Computed density of states near the Fermi level, volume per atom and lattice parameter b of crystals of space group Cmcm

Below are the density of states near the Fermi level, volume per atom and lattice parameter b of 9 crystals of space group Cmcm. All values come from rSCAN calculations run in VASP 6.6.1.

```
crystal   DOS within 0.2 eV of the Fermi level (states/eV per atom)  volume per atom (Å³)   b (Å)
LaRe2SiC                                                       0.46                 16.40  10.953
YRe2SiC                                                        0.42                 15.50  10.877
ScRe2SiC                                                       0.43                 14.89  10.783
HfB                                                            0.43                 12.83   9.112
Re3B                                                           0.54                 12.34   9.350
NbB                                                            0.23                 11.52   8.774
TiB                                                            0.48                 10.55   8.458
MoB                                                            0.42                 10.32   8.503
CrB                                                            0.61                  8.21   7.795
```

The density of states near the Fermi level is highest for CrB (0.61 states/eV per atom) and lowest for NbB (0.23 states/eV per atom). For this set of crystals, knowing the lattice parameter b tells us little about the density of states near the Fermi level. Going down the group in the series ScRe2SiC 0.43 states/eV per atom, YRe2SiC 0.42 states/eV per atom, LaRe2SiC 0.46 states/eV per atom, the density of states near the Fermi level does not change in one direction throughout.